The table lists the electron affinity, band gap and ionisation energy of 11 sheets that contain oxygen, calculated with HSE06@PBE in GPAW 26.7.0. Before these calculations, the structures were relaxed with PBE+D3(BJ).

| crystal | form | electron affinity (eV) | band gap (eV) | ionisation energy (eV) |
|---|---|---|---|---|
| AlClO | 2 layers | 1.6 | 7.328 | 8.9 |
| Ta2Mo2O11 | 2 layers | 5.4 | 4.411 | 9.8 |
| CdBiClO2 | 2 layers | 3.9 | 4.067 | 7.9 |
| NbI2O | 2 layers | 3.9 | 1.608 | 5.5 |
| ZnSn2O3 | 2 layers | 3.0 | 1.841 | 4.8 |
| WMoO4 | 2 layers | 5.0 | 1.757 | 6.7 |
| Hg2SiO4 | single layer | 3.5 | 4.485 | 8.0 |
| ZrHfO4 | 2 layers | 2.7 | 6.304 | 9.0 |
| AlHO2 | 3 layers | 1.0 | 6.085 | 7.1 |
| Hg2GeO4 | single layer | 4.1 | 4.139 | 8.2 |
| ZrMo2O8 | single layer | 4.9 | 5.107 | 10.0 |

Highest value of band gap: AlClO, 7.328 eV. Lowest value: NbI2O, 1.608 eV. In most cases, a crystal whose band gap is larger also has a higher ionisation energy. AlClO and ZrMo2O8 run against this tendency. AlClO has the larger band gap, 7.328 eV against 5.107 eV, but its ionisation energy, 8.9 eV, is lower than the 10.0 eV of ZrMo2O8. Likewise, AlHO2 has a larger band gap than Ta2Mo2O11 (6.085 eV vs. 4.411 eV) and nevertheless a lower ionisation energy (7.1 eV vs. 9.8 eV).